Surface energy and mean nearest-neighbour distance computed for films with (110) faces that contain oxygen

What follows are calculated surface energy and mean nearest-neighbour distance for 10 films with (110) faces that contain oxygen. I did the calculations in UPET 0.3.1 at the PET-MAD-S 1.6 level.

| crystal | crystal structure | film | surface energy (J/m²) | mean nearest-neighbour distance (Å) |
|---|---|---|---|---|
| MgWO4(110) | I4_1/amd | 9.5 Å | 0.6 | 1.827 |
| NiO2(110) | I4/m | 6.7 Å | 0.9 | 1.834 |
| GeO2(110) | rutile | 6.3 Å | 0.9 | 1.815 |
| YVO4(110) | I4_1/amd | 7.5 Å | 0.9 | 1.802 |
| HfTiO4(110) | I4_1/amd | 7.2 Å | 1.2 | 1.866 |
| TiO2(110) | I4_1/amd | 5.3 Å | 1.2 | 1.812 |
| Ca4ZnO5(110) | I4/m | 15.9 Å | 1.3 | 2.206 |
| SiO2(110) | rutile | 8.9 Å | 1.5 | 1.730 |
| HfSiO4(110) | I4_1/amd | 9.4 Å | 1.5 | 1.711 |
| ZnO(110) | rock salt | 6.0 Å | 1.7 | 1.997 |

Of all the crystals here, Ca4ZnO5(110) has the largest mean nearest-neighbour distance, 2.206 Å, and HfSiO4(110) the smallest mean nearest-neighbour distance, 1.711 Å. Mean nearest-neighbour distance and surface energy don't seem to be connected here in any obvious way. Take MgWO4(110) and TiO2(110): the mean nearest-neighbour distance hardly differs (1.827 Å against 1.812 Å), while the surface energy goes from 0.6 J/m² to 1.2 J/m².